### Values of formation energy and maximum zone-centre phonon frequency without LO shift for crystals that contain niobium

The following table covers 12 crystals that contain niobium. It shows their calculated formation energy and maximum zone-centre phonon frequency without LO shift, obtained with PBEsol in the unnamed plane-wave code.

```
crystal    structure  formation energy (eV/atom)  max. phonon at Γ, no LO shift (cm⁻¹)
NbAlO4         P-4m2                       -2.71                                 730.5
Nb2MoCN2       P-6m2                       -0.77                                 694.5
TaNb3O8         Cmmm                       -2.62                                 676.3
TiNbCN          C2/m                       -1.21                                 668.9
ZrTaNb2N4       P3m1                       -1.44                                 666.5
ZrNb2CN2        Imm2                       -1.23                                 650.5
TiNbN2          Pmm2                       -1.44                                 581.4
Nb2NiSi2        Immm                       -0.80                                 488.7
K3Ta2NbS9     P4/mmm                       -1.03                                 410.8
ZrNbSi2         Immm                       -0.52                                 369.1
NbAl3         I4/mmm                       -0.43                                 359.6
NbPt       NiAs type                       -0.10                                 217.7
```

The formation energy is highest for NbPt (-0.10 eV/atom) and lowest for NbAlO4 (-2.71 eV/atom). On the whole, a higher maximum zone-centre phonon frequency without LO shift goes with a lower formation energy in this table. A few crystals may not follow this. Not every pair fits. Compare Nb2MoCN2 (maximum zone-centre phonon frequency without LO shift 694.5 cm⁻¹, formation energy -0.77 eV/atom) with TiNbN2 (maximum zone-centre phonon frequency without LO shift 581.4 cm⁻¹, formation energy -1.44 eV/atom). The maximum zone-centre phonon frequency without LO shift is higher for Nb2MoCN2, and yet the formation energy is higher. Compare TaNb3O8 with ZrTaNb2N4. With a maximum zone-centre phonon frequency without LO shift of 676.3 cm⁻¹ and 666.5 cm⁻¹, the two are close. With a formation energy of -2.62 eV/atom and -1.44 eV/atom, they are not.